The table lists the band gaps of 7 crystals of three elements, as calculated with rev-vdW-DF2 in CP2K 2026.2. The crystal structures were relaxed with PBEsol before these calculations. Mean atomic masses are taken from the chemical formula and are not results of the calculations.

\begin{tabular}{lrr}
\hline
crystal & band gap (eV) & mean atomic mass (u) \\
\hline
HfWC (P3m1) & 0.00 & 124.78 \\
SnPbSe2 (P4/mmm) & 0.00 & 120.96 \\
TaVGe (P3m1) & 0.00 & 101.51 \\
Ba3In2O6 (I4/mmm) & 0.88 & 67.06 \\
LaNbO4 (P-4m2) & 1.35 & 49.30 \\
InAlN2 (I-42d) & 1.44 & 42.45 \\
ScAlO3 (R32) & 4.42 & 23.99 \\
\hline
\end{tabular}

For the 3 crystals that contain oxygen, the band gap averages 2.22 eV. The remaining crystals average 0.36 eV. Where the band gap is larger, the mean atomic mass is usually lower.